For 14 crystals of space group Imm2, the table gives the band gap, density and volume per atom. These are calculated values, obtained with r2SCAN in VASP. The mean atomic mass in the table is taken from the formula, not from the calculations.

```
crystal   band gap (eV)  density (g/cm³)  volume per atom (Å³)  mean atomic mass (u)
ScAl3N4            3.08             3.54                  10.7                  22.7
TiO2               2.38             3.88                  11.4                  26.6
MgS                4.13             2.07                  22.6                  28.2
YAl3N4             2.44             4.04                  11.6                  28.2
Al2InN3            2.21             4.90                  11.9                  35.1
GaP                1.85             4.12                  20.3                  50.3
CeO2               2.14             7.11                  13.4                  57.4
Ga3AsP2            1.74             4.55                  21.0                  57.7
Al3Sb2P            1.16             3.76                  26.1                  59.2
Al2GaSb3           1.06             4.62                  29.3                  81.5
CuSb               0.00             6.31                  24.4                  92.7
NbTe               0.00             5.68                  32.2                 110.3
RuTe               0.00             7.58                  25.0                 114.3
CdTe               1.12             5.65                  35.2                 120.0
```

Crystals with a higher density tend to have a smaller band gap, though the trend has exceptions. A case that breaks the pattern is CeO2. Its density of 7.11 g/cm³ is higher than the 4.62 g/cm³ of Al2GaSb3, and yet its band gap, at 2.14 eV, is larger than the 1.06 eV of Al2GaSb3. A mean density of 6.30 g/cm³ is found for the 3 crystals that contain tellurium, against 4.45 g/cm³ for the remaining ones.